Using VASP, we computed the bulk modulus, Debye temperature and maximum zone-centre phonon frequency without LO shift of 19 crystals that contain molybdenum at the r2SCAN level. The results are listed in the table.

```
crystal                    bulk modulus (GPa)  elastic Debye temperature (K)  max. phonon at Γ, no LO shift (cm⁻¹)
MoN (WC type)                           369.5                            687                                   502
MoC (WC type)                           362.4                            816                                   605
MoC (rock salt)                         348.9                            679                                   352
TiMoN2 (Pmm2)                           333.8                            892                                   626
W3Mo (Fm-3m)                            309.0                            395                                   223
VMo (CsCl type)                         238.5                            381                                   300
TaMo (Cmmm)                             236.6                            314                                   219
VMo (Cmmm)                              234.4                            400                                   278
MoO3 (ReO3 type)                        230.0                            733                                   528
MoP (WC type)                           229.8                            607                                   409
AlMo3 (Fm-3m)                           228.1                            383                                   331
MoP (NiAs type)                         226.2                            629                                   459
NbMo (Cmmm)                             225.2                            360                                   246
MoSi2 (P6_222)                          222.0                            707                                   418
CaMoO3 (cubic perovskite)               206.6                            548                                   682
MoP (Pnma)                              202.1                            551                                   409
SrMoO3 (cubic perovskite)               200.4                            548                                   628
ZrMo2 (cubic Laves)                     197.2                            337                                   326
AlMo (Cmmm)                             191.2                            490                                   368
```

For the majority of entries, a crystal whose Debye temperature is higher than that of another also has a higher maximum zone-centre phonon frequency without LO shift. Comparing MoSi2 and CaMoO3 shows a deviation from this behaviour, since MoSi2 combines a higher Debye temperature (707 K against 548 K) with a maximum zone-centre phonon frequency without LO shift that is lower (418 cm⁻¹ against 682 cm⁻¹).